The table below lists mean nearest-neighbour distance and longitudinal speed of sound for 18 crystals of three elements, calculated with HISS in the unnamed code.

```
crystal                    mean nearest-neighbour distance (Å)  longitudinal speed of sound (km/s)
BaMgAl3 (I-4m2)                                          2.899                                5.63
Mg2Sc6N (Fm-3m)                                          2.433                                6.77
TiNiGe (half-Heusler)                                    2.415                                6.71
VSnO4 (Cmmm)                                             1.926                                8.54
Ti2VC3 (Immm)                                            2.093                               10.83
HfSnO4 (Cmmm)                                            2.054                                6.86
Mg3ZnSi2 (Pn-3m)                                         2.696                                6.82
LiGaSe2 (I-42d)                                          2.434                                4.08
In3BN4 (P-43m)                                           1.826                                6.83
TiAlPt2 (P4/mmm)                                         2.654                                5.15
CsBaBr3 (Pnma)                                           3.296                                2.35
CaSiO3 (cubic perovskite)                                1.923                               10.77
Y2C3N6 (C2/m)                                            1.413                                7.10
TiPtGe (half-Heusler)                                    2.558                                5.31
B4AsP3 (Cm)                                              1.959                               10.58
Y3GaO (Pm-3m)                                            2.535                                5.34
MgZnS2 (P3m1)                                            2.363                                5.92
TaV3C4 (Pm-3m)                                           2.100                                9.09
```

There is an inverse tendency between mean nearest-neighbour distance and longitudinal speed of sound. Where the mean nearest-neighbour distance is larger, the longitudinal speed of sound is mostly lower. The tendency breaks for Ti2VC3 and In3BN4. Although the mean nearest-neighbour distance of Ti2VC3 (2.093 Å) is larger than that of In3BN4 (1.826 Å), the longitudinal speed of sound of Ti2VC3 (10.83 km/s) is higher than that of In3BN4 (6.83 km/s). Ti2VC3 and HfSnO4 have nearly the same mean nearest-neighbour distance (2.093 Å and 2.054 Å) but clearly different longitudinal speed of sound (10.83 km/s and 6.86 km/s).